Listed are 10 crystals of space group P4mm together with their band gaps. The numbers come from calculations with TASK, run in GPAW. The geometries used here come from an earlier relaxation with r2SCAN, not with the method that produced the tabulated values. The mean atomic mass column is derived from the formula and is not a computed property.

| crystal | mean atomic mass (u) | band gap (eV) |
|---|---|---|
| BaTiPb2O6 | 69.6 | 0.868 |
| Sc2AlInN4 | 36.0 | 0.927 |
| YSc2InN4 | 43.7 | 1.252 |
| SrTiPb2O6 | 64.6 | 1.364 |
| Na2Mg2SbP | 41.2 | 2.374 |
| Cs2Mg2SbP | 77.9 | 2.482 |
| PbTiO3 | 60.6 | 2.583 |
| BaTiO3 | 46.6 | 2.586 |
| Rb2Mg2SbP | 62.0 | 2.786 |
| K2Mg2SbP | 46.6 | 2.819 |

There is no clear trend linking the band gap to the mean atomic mass in this set. The largest band gap in the table belongs to K2Mg2SbP, at 2.819 eV. At the other end, BaTiPb2O6 has the smallest band gap, at 0.868 eV.